**Table of point defects in crystals that contain phosphorus with their computed outward shift of the neighbours, maximum atomic spin moment and maximum shift of a host atom**

The table below lists 10 point defects in crystals that contain phosphorus with their outward shift of the neighbours, maximum atomic spin moment and maximum shift of a host atom. All of these values come from PBE calculations run in the unnamed code.

| crystal | crystal structure | defect | mean outward shift of neighbours (Å) | max. spin moment of an atom (μB) | max. shift of a host atom (Å) |
|---|---|---|---|---|---|
| Ga2In2AsP3 | Cmm2 | In vacancy, cell of 31 atoms | −0.25 | 0.1 | 0.44 |
| Ga3AsP2 | P3m1 | Ga vacancy (next to 4 P), cell of 23 atoms | −0.05 | 0.2 | 0.12 |
| SnPS3 | Pc | S-on-P antisite (site 2 of 2), cell of 40 atoms | 0.17 | 0.4 | 0.48 |
| Al2GaP3 | Cm | Ga vacancy (site 2 of 2), cell of 23 atoms | 0.29 | 0.2 | 0.86 |
| Mn3P2 | C2/m | Mn vacancy (11-fold site), cell of 29 atoms | −0.01 | 2.4 | 0.21 |
| Al3As2P | Imm2 | P vacancy, cell of 29 atoms | −0.20 | 0.1 | 0.28 |
| Ga4AsP3 | Amm2 | Ga vacancy (next to 4 P), cell of 31 atoms | −0.07 | 0.1 | 0.09 |
| FeCo2MoP2 | P-62m | Co-on-Fe antisite, cell of 36 atoms | 0.00 | 1.9 | 0.02 |
| Sc2P3H3O9 | P6_3/m | Sc vacancy, cell of 33 atoms | 0.42 | 0.4 | 0.66 |
| In2PN | P-4m2 | P vacancy, cell of 31 atoms | −0.23 | 0.0 | 0.37 |

In general, a larger outward shift of the neighbours comes with a larger maximum atomic spin moment in this table, with some exceptions. Not every pair fits. For the Ga vacancy in Al2GaP3 the outward shift of the neighbours is 0.29 Å and for the Mn vacancy in Mn3P2 it is −0.01 Å, so the Ga vacancy in Al2GaP3 is ahead there. Its maximum atomic spin moment, however, is smaller: 0.2 μB for the Ga vacancy in Al2GaP3, 2.4 μB for the Mn vacancy in Mn3P2. The maximum atomic spin moment is largest for the Mn vacancy in Mn3P2 (2.4 μB) and smallest for the P vacancy in In2PN (0.0 μB).